## The lattice parameters a of selected crystals of space group Pmm2 that contain bismuth, as calculated

What follows is a table of lattice parameters a for 8 crystals of space group Pmm2 that contain bismuth, computed with GPAW 26.7.0 at the r2SCAN level. The mean atomic mass in the table is not a result of the calculations but follows directly from the chemical formula. Whether every crystal in this set can be made is not something these calculations reveal, and some of the structures exist only on paper.

```json
[
  {"crystal": "GaCu6Bi", "mean atomic mass (u)": 82, "a (Å)": 4.17},
  {"crystal": "InCu6Bi", "mean atomic mass (u)": 88, "a (Å)": 4.25},
  {"crystal": "Ga4BiAs3", "mean atomic mass (u)": 89, "a (Å)": 4.13},
  {"crystal": "In2Ni6BiSb", "mean atomic mass (u)": 91, "a (Å)": 4.20},
  {"crystal": "Ni6Sn2BiSb", "mean atomic mass (u)": 92, "a (Å)": 4.19},
  {"crystal": "AlGaBiAs", "mean atomic mass (u)": 95, "a (Å)": 4.24},
  {"crystal": "GaInBiAs", "mean atomic mass (u)": 117, "a (Å)": 4.35},
  {"crystal": "TaNb3Bi2As2", "mean atomic mass (u)": 128, "a (Å)": 3.61}
]
```

Among the crystals listed, the largest lattice parameter a belongs to GaInBiAs (4.35 Å) and the smallest lattice parameter a to TaNb3Bi2As2 (3.61 Å). In this table, the lattice parameter a and the mean atomic mass show no clear relation to each other. For the 3 crystals that contain indium, the mean lattice parameter a comes to 4.27 Å, against 4.07 Å for the other entries.